Computed surface energy, band gap and ionisation energy for a set of films that contain tellurium

Using GPAW 26.7.0, we computed the surface energy, band gap and ionisation energy of 12 films that contain tellurium at the PBEsol level. The results are listed in the table.

| crystal | crystal structure | film | surface energy (J/m²) | band gap (eV) | ionisation energy (eV) |
|---|---|---|---|---|---|
| ZnCdTe2(11-20) | R3m | 4.4 Å | 0.242 | 2.157 | 5.4 |
| Ge3SnTe4(010) | Cm | 8.4 Å | 0.327 | 0.450 | 4.5 |
| ZnCd2Te2Se(010) | Imm2 | 4.4 Å | 0.268 | 1.531 | 5.2 |
| SnPbTe2(11-20) | R-3m | 9.0 Å | 0.318 | 0.596 | 4.6 |
| HgPb3Te3Se(010) | Amm2 | 12.1 Å | 0.300 | 0.887 | 4.8 |
| Zn2Cd2TeSe3(010) | Cm | 4.2 Å | 0.237 | 2.393 | 5.8 |
| Bi2Sb2Te3Se3(010) | C2/m | 4.2 Å | 0.283 | 1.305 | 4.8 |
| GeSn2Te2S(11-20) | P3m1 | 6.3 Å | 0.402 | 0.337 | 4.5 |
| BaTe(110) | rock salt | 19.7 Å | 0.559 | 1.179 | 4.0 |
| InAuTe2(11-20) | R3m | 9.1 Å | 0.206 | 0.746 | 5.0 |
| IrSbTe(100) | Pca2_1 | 16.0 Å | 1.191 | 0.235 | 4.9 |
| Al2TeC(11-20) | R3m | 10.8 Å | 0.467 | 0.537 | 4.6 |

The surface energy and the band gap are inversely correlated: where the surface energy is higher, the band gap is usually smaller. Comparing ZnCd2Te2Se(010) and InAuTe2(11-20) shows a deviation from this behaviour, since ZnCd2Te2Se(010) combines a higher surface energy (0.268 J/m² against 0.206 J/m²) with a band gap that is larger (1.531 eV against 0.746 eV). With a band gap of 2.393 eV, Zn2Cd2TeSe3(010) stands at the upper end of the range, while IrSbTe(100), at 0.235 eV, marks the lower end.